# Mean nearest-neighbour distance and electron affinity across films with (100) faces that contain oxygen

Take 6 films with (100) faces that contain oxygen. Their mean nearest-neighbour distance and electron affinity, as listed below, were obtained from PBEsol calculations in VASP 6.6.1.

\begin{tabular}{lrrrr}
\hline
crystal & crystal structure & film & mean nearest-neighbour distance (Å) & electron affinity (eV) \\
\hline
Bi2SO2(100) & I4/mmm & 3.8 Å & 2.25 & 3.378 \\
CdO(100) & P4\_2/mnm & 9.2 Å & 2.12 & 5.281 \\
SnO2(100) & rutile & 7.2 Å & 2.03 & 6.400 \\
MgZn2O3(100) & Cmc2\_1 & 4.9 Å & 1.89 & 4.112 \\
GeSnO4(100) & I-4m2 & 3.9 Å & 1.86 & 5.410 \\
SiGeN2O(100) & – & 10 Å, N at the surface & 1.68 & 3.922 \\
\hline
\end{tabular}

The mean nearest-neighbour distance and the electron affinity do not track each other here. Knowing one tells you little about the other. SnO2(100) has the largest electron affinity here, 6.400 eV. Bi2SO2(100) has the smallest, 3.378 eV.